## Computed product of resistivity and mean free path, mean nearest-neighbour distance and Drude plasma energy of selected elemental crystals

For 15 elemental crystals, the product of resistivity and mean free path, mean nearest-neighbour distance and Drude plasma energy were calculated with VASP 6.6.1 at the r2SCAN+rVV10 level and are given in the table.

```
crystal,structure,resistivity × mean free path (×10⁻¹⁶ Ω m²),mean nearest-neighbour distance (Å),Drude plasma energy (eV)
K,fcc,22.581,4.7304,4.29
Ca,fcc,12.789,3.9295,4.61
Be,hcp,18.825,2.2126,5.94
Li,fcc,9.578,3.0936,6.90
Fe,bcc,6.605,2.4706,6.93
Pd,fcc,4.390,2.7558,7.37
W,bcc,8.601,2.7304,7.69
Ni,fcc,4.393,2.4537,7.79
V,bcc,3.529,2.5791,8.24
Au,fcc,8.460,2.9062,9.16
Ag,fcc,8.415,2.8872,9.39
Pb,fcc,8.097,3.5082,9.58
Rh,fcc,3.235,2.6833,10.33
Ir,fcc,3.735,2.7195,10.74
Ru,fcc,3.506,2.6719,10.78
```

The product of resistivity and mean free path and the Drude plasma energy tend to change in opposite directions: crystals with a larger product of resistivity and mean free path mostly have a lower Drude plasma energy. This does not hold for Au and Pd: Au has the larger product of resistivity and mean free path of the two, 8.460 ×10⁻¹⁶ Ω m² compared with 4.390 ×10⁻¹⁶ Ω m², while its Drude plasma energy of 9.16 eV is higher than the 7.37 eV of Pd.

Ag and Ni form another exception. Although Ag has a larger product of resistivity and mean free path than Ni (8.415 ×10⁻¹⁶ Ω m² and 4.393 ×10⁻¹⁶ Ω m²), the Drude plasma energy of Ag (9.39 eV) is higher than that of Ni (7.79 eV). The Drude plasma energy ranges from 4.29 eV for K to 10.78 eV for Ru.